**Data: band gaps of crystals that contain fluorine**

Below are band gaps for 9 crystals that contain fluorine. The values were computed with SCAN, using GPAW 26.7.0. The calculations use structures relaxed earlier with PBEsol. Mean atomic mass: from the formula, not from the calculations.

```
crystal            mean atomic mass (u)  band gap (eV)
RbKVF6 (F-43m)                    32.17          0.000
MnF2 (rutile)                     30.98          1.440
Cs2CdPbF6 (R-3m)                  69.94          3.765
Mg3Br4F2 (I4/mmm)                 47.84          3.944
KSrCO3F (P-6m2)                   29.39          4.676
K2MgH2F2 (I4/mmm)                 20.36          5.223
Rb3NaF4 (Pm-3m)                   44.42          5.704
RbF (rock salt)                   52.23          6.340
KF (rock salt)                    29.05          6.842
```

Of the crystals listed, KF has the largest band gap and RbKVF6 the smallest. Band gap and mean atomic mass show no clear relation in this table.